### Volume per atom and band gap of crystals that contain sodium

Below are the volume per atom and band gap of 10 crystals that contain sodium. The calculations used PBE as implemented in VASP.

```
crystal  structure  volume per atom (Å³)  band gap (eV)
NaB5          Immm                  8.61            0.0
NaBe2       P4/nmm                 20.65            0.0
NaSnS3    P6_3/mmc                 25.39            0.0
Na2H3         R-3m                 11.25            0.0
NaSr2     P6_3/mmc                 49.50            0.0
NaScSe2     P4/nmm                 23.55            0.2
NaH           C2/m                 14.23            3.5
NaCl         P-62m                 23.67            4.4
NaF          P-3m1                 13.07            5.8
NaBeF3      Pmc2_1                 15.01            6.7
```

In this table the band gap and the volume per atom show no clear relation. Expect band gaps from PBE to be smaller than measured band gaps in most cases. Expect PBE to give slightly larger volumes than measured and, as a result, slightly lower densities.